### Elastic constant C11, formation energy and elastic constant C12 for a set of crystals of space group P-6m2

This table contains elastic constant C11, formation energy and elastic constant C12 of 8 crystals of space group P-6m2. The values come from PBE calculations run in CP2K 2026.2. Mean atomic mass is given for reference and is fixed by the formula of each crystal.

| crystal | C11 (GPa) | formation energy (eV/atom) | mean atomic mass (u) | C12 (GPa) |
|---|---|---|---|---|
| BaCaZn2Ge2 | 101 | −0.4852 | 76 | 30.4 |
| Ge3Sn | 98 | 0.0604 | 84 | 31.0 |
| Ge3Pb | 80 | 0.1763 | 106 | 32.2 |
| Y2Te2O | 98 | −1.9014 | 90 | 51.2 |
| Y2Te2S | 75 | −1.5003 | 93 | 54.8 |
| Y2Te2Se | 69 | −1.3849 | 102 | 55.1 |
| LaScO3 | 151 | −3.1441 | 46 | 96.9 |
| W2MoN3 | 631 | −0.2777 | 84 | 189.9 |

- Mean atomic mass and elastic constant C11 tend to move in opposite directions here. Crystals with a higher mean atomic mass mostly show a lower elastic constant C11.
- Compared with BaCaZn2Ge2, W2MoN3 has a higher mean atomic mass (84 u against 76 u) but a higher elastic constant C11 (631 GPa against 101 GPa), contrary to the tendency.
- The highest elastic constant C11 in the table belongs to W2MoN3 (631 GPa), the lowest to Y2Te2Se (69 GPa).